# A table of density, mean nearest-neighbour distance and formation energy for crystals that contain titanium

This table lists the density, mean nearest-neighbour distance and formation energy of 10 crystals that contain titanium. The values were calculated with MACE-MPA-0 in MACE.

| crystal | density (g/cm³) | mean nearest-neighbour distance (Å) | formation energy (eV/atom) |
|---|---|---|---|
| TiSiO4 (Pmma) | 1.867 | 1.6873 | −3.03 |
| LiTiO2 (P4/mmm) | 3.999 | 2.0122 | −2.71 |
| Ti4Si3Ge (Fmmm) | 4.851 | 2.6079 | −0.51 |
| SrTiO3 (I4/mcm) | 4.975 | 2.1163 | −3.30 |
| TiPt2SnS8 (C2/m) | 5.274 | 2.4313 | −0.54 |
| Ba2SrTi3O9 (Pm) | 5.497 | 2.0625 | −3.25 |
| Zr2TiC3 (P-3m1) | 5.985 | 2.2924 | −0.82 |
| La3TiO6 (Pm) | 6.042 | 2.2159 | −3.44 |
| Ti2SiGe3 (Pc) | 6.085 | 2.6037 | −0.44 |
| ZrTiN2 (C2/m) | 6.298 | 2.1661 | −1.70 |

Among these crystals, the formation energy is highest for Ti2SiGe3, with −0.44 eV/atom. It is lowest for La3TiO6, with −3.44 eV/atom. Crystals with a larger mean nearest-neighbour distance tend to have a higher formation energy as well. This is a general trend and not a strict rule. The trend does not hold for La3TiO6 and LiTiO2. La3TiO6 has a mean nearest-neighbour distance of 2.2159 Å, while LiTiO2 has 2.0122 Å. However, La3TiO6 has a formation energy of −3.44 eV/atom, which is lower than the −2.71 eV/atom of LiTiO2. A mean formation energy of −3.15 eV/atom is found for the 5 crystals that contain oxygen. The remaining crystals give a mean of −0.80 eV/atom.